**Mean nearest-neighbour distance and density of states near the Fermi level of crystals of space group R3m**

We ran PBEsol calculations in VASP for 17 crystals of space group R3m. The table gives the resulting mean nearest-neighbour distance and density of states near the Fermi level for each of them.

```
crystal      mean nearest-neighbour distance (Å)  DOS within 0.2 eV of the Fermi level (states/eV per atom)
MnNi2Pd                                    2.478                                                        1.7
KVSe2                                      2.721                                                        1.1
CdNiTeSe                                   2.429                                                        1.0
Co2NiAg                                    2.452                                                        0.9
CoCuPt2                                    2.549                                                        0.9
VAuGeC                                     2.053                                                        0.8
Li3Hf2Ir3B                                 2.211                                                        0.6
AuSbAsI                                    2.824                                                        0.6
ZrTaSiC                                    2.337                                                        0.6
LuZnFeO4                                   1.960                                                        0.5
Cu2SeBr                                    2.340                                                        0.5
Zn5AlAgSn                                  2.602                                                        0.3
LiSiGe                                     2.508                                                        0.3
Si3Sn2Pb2C3                                2.271                                                        0.2
Si4GeSn3                                   2.489                                                        0.2
Si7Sn3                                     2.456                                                        0.1
Ga3InBSb5                                  2.556                                                        0.1
```

For these crystals, the density of states near the Fermi level and the mean nearest-neighbour distance appear to be unrelated. Looking at the mean nearest-neighbour distance column, the values range from 1.960 Å for LuZnFeO4 up to 2.824 Å for AuSbAsI.